## Crystals of space group I-4m2 that contain antimony: elastic constant C44 and lattice parameter a

Listed are 6 crystals of space group I-4m2 that contain antimony with their elastic constant C44 and lattice parameter a, all computed at the PET-OMat-S+D3(BJ) level in UPET 0.3.1.

| crystal | C44 (GPa) | a (Å) |
|---|---|---|
| GaIn2Sb3 | 28.6 | 4.53 |
| Ga3In2Sb5 | 31.3 | 4.44 |
| Al2InSbAs2 | 39.5 | 4.22 |
| AlGa2SbAs2 | 45.7 | 4.13 |
| Al5Sb2P3 | 45.2 | 4.04 |
| Al2GaSbP2 | 45.6 | 4.01 |

The lattice parameter a mostly falls as the elastic constant C44 rises, being smaller in crystals whose elastic constant C44 is higher. The tendency fails for AlGa2SbAs2 compared with Al5Sb2P3: elastic constant C44 45.7 GPa against 45.2 GPa, yet lattice parameter a 4.13 Å against 4.04 Å, so its lattice parameter a is larger despite its higher elastic constant C44.